# The formation energy and lattice parameter a of crystals of space group Amm2 that contain silicon

For 6 crystals of space group Amm2 that contain silicon, the formation energy and lattice parameter a were calculated with BEEF-vdW using VASP and are given below. The mean atomic mass requires no calculation, as the formula determines it.

| crystal | mean atomic mass (u) | formation energy (eV/atom) | a (Å) |
|---|---|---|---|
| La2SiGe | 95 | −0.757 | 4.06 |
| La2AlSi | 83 | −0.586 | 4.13 |
| La2InSi | 105 | −0.547 | 4.29 |
| La2ZnSi | 93 | −0.519 | 4.21 |
| W2Si3Ge | 87 | −0.179 | 4.60 |
| W2SiGe3 | 102 | 0.043 | 4.69 |

In most cases, the formation energy is higher where the lattice parameter a is larger. The trend does not hold for La2InSi and La2ZnSi. Although the lattice parameter a of La2InSi is larger (4.29 Å versus 4.21 Å), its formation energy, −0.547 eV/atom, is lower than that of La2ZnSi, −0.519 eV/atom. The mean lattice parameter a is 4.45 Å among the 3 crystals that contain germanium and 4.21 Å among the others.